We calculated the band gap, work function and mean nearest-neighbour distance of 12 films with (110) faces with LDA in SIESTA, and the results are listed below.

```
crystal       crystal structure                     film  band gap (eV)  work function (eV)  mean nearest-neighbour distance (Å)
MgCdAg2(110)            Heusler                    9.3 Å            0.0                4.27                                 2.80
Nb2WMo2(110)               C2/m                    8.5 Å            0.0                4.09                                 2.61
FeCu3(110)                    –  10 Å, Fe at the surface            0.0                3.84                                 2.44
NbO(110)                  Pm-3m                    4.0 Å            0.0                2.92                                 1.98
AlPt(110)             CsCl type                   17.3 Å            0.0                4.80                                 2.59
Li2InPd(110)              F-43m                    4.5 Å            0.0                3.57                                 2.62
MgAu(110)             CsCl type                    6.9 Å            0.0                4.07                                 2.76
Ti2RhRu(110)                  –   9 Å, Rh at the surface            0.0                4.39                                 2.57
FeSi2(110)                    –   8 Å, Fe at the surface            0.0                4.85                                 2.30
PdSi(110)                P4/nmm                    9.6 Å            0.0                5.05                                 2.42
AlCo(110)             CsCl type                    5.9 Å            0.0                4.90                                 2.39
AuPt(110)                     –   8 Å, Au at the surface            0.0                5.81                                 2.74
```

Looking down the mean nearest-neighbour distance column, the largest value belongs to MgCdAg2(110) (2.80 Å) and the smallest to NbO(110) (1.98 Å). In this table, the work function and the mean nearest-neighbour distance show no clear relation to each other.